The table holds calculated band gap, effective electron mass and energy above the bulk. It covers 7 single layers. The method is r2SCAN+D4, and the program is the unnamed code.

| crystal | band gap (eV) | electron mass (mₑ) | energy above the bulk (J/m²) |
|---|---|---|---|
| Sb2Te3 | 0.9 | 0.11 | 0.3 |
| Bi2Te3 | 1.2 | 0.10 | 0.2 |
| In2SeS | 2.1 | 0.23 | 0.2 |
| InS | 2.4 | 0.38 | 0.4 |
| GaInS2 | 2.4 | 0.23 | 0.2 |
| Cu2SO4 | 2.4 | 0.89 | 0.6 |
| AlCl3 | 6.3 | 1.34 | 0.2 |

The band gap ranges from 0.9 eV for Sb2Te3 to 6.3 eV for AlCl3. A larger band gap tends to go with a larger effective electron mass. Bi2Te3 and Sb2Te3 are one exception to this. The band gap of Bi2Te3 is larger (1.2 eV against 0.9 eV). Its effective electron mass is smaller (0.10 mₑ against 0.11 mₑ).